The table contains 6 sheets that contain lead together with their band gap, energy above the bulk and ionisation energy, which were calculated with rVV10 in Quantum ESPRESSO.

```
crystal              form  band gap (eV)  energy above the bulk (J/m²)  ionisation energy (eV)
PbBr2            2 layers           2.49                           0.2                    7.00
GePbI2Br2        3 layers           1.92                           0.3                    6.40
PbBi2Te4         2 layers           0.55                           0.4                    5.18
PbAs2Te2Se2  single layer           0.60                           0.4                    5.19
SnPbO2       single layer           2.25                           0.5                    4.81
PbO              2 layers           1.88                           0.5                    4.50
```

I found that a higher energy above the bulk usually went together with a lower ionisation energy.